### Results for crystals of space group P3m1: minimum direct gap and effective electron mass

Calculations with mBJ in VASP gave the minimum direct gap and effective electron mass shown below for 15 crystals of space group P3m1. Before these calculations, all structures had been relaxed with PBEsol. Unlike the other columns, the mean atomic mass is fixed by the formula alone.

| crystal | minimum direct gap (eV) | mean atomic mass (u) | electron mass (mₑ) |
|---|---|---|---|
| MgZn4CdO6 | 1.631 | 41.2 | 0.5 |
| Mg2Zn3CdSe6 | 2.508 | 69.2 | 0.2 |
| Cd2HgTe2Se | 0.758 | 126.6 | 0.1 |
| Cd6Te5Se | 1.570 | 116.0 | 0.2 |
| ZnHgSe2 | 1.013 | 106.0 | 0.1 |
| LiInS2 | 1.857 | 46.5 | 0.3 |
| Zn4SiGeO8 | 4.128 | 35.0 | 0.4 |
| Mg3ZnSe2S2 | 3.554 | 45.0 | 0.3 |
| Ga2InN3 | 1.517 | 49.4 | 0.2 |
| Ga3InN4 | 1.800 | 47.5 | 0.2 |
| YScInN3 | 2.854 | 48.5 | 0.6 |
| YGaO3 | 3.466 | 41.3 | 0.4 |
| HgPbSeS | 1.294 | 129.7 | 0.2 |
| Mg2Zn3CdS6 | 3.343 | 45.8 | 0.3 |
| Mg2Zn3CdO6 | 1.637 | 37.8 | 0.6 |

Crystals with a larger minimum direct gap mostly have a lower mean atomic mass. One exception is YScInN3 against MgZn4CdO6: YScInN3 has the larger minimum direct gap (2.854 eV against 1.631 eV), yet its mean atomic mass is higher (48.5 u against 41.2 u).

Zn4SiGeO8 has the largest minimum direct gap in the table, 4.128 eV, and Cd2HgTe2Se the smallest, 0.758 eV. The minimum direct gap is not monotonic down the group in the series Mg2Zn3CdO6 1.637 eV, Mg2Zn3CdS6 3.343 eV, Mg2Zn3CdSe6 2.508 eV.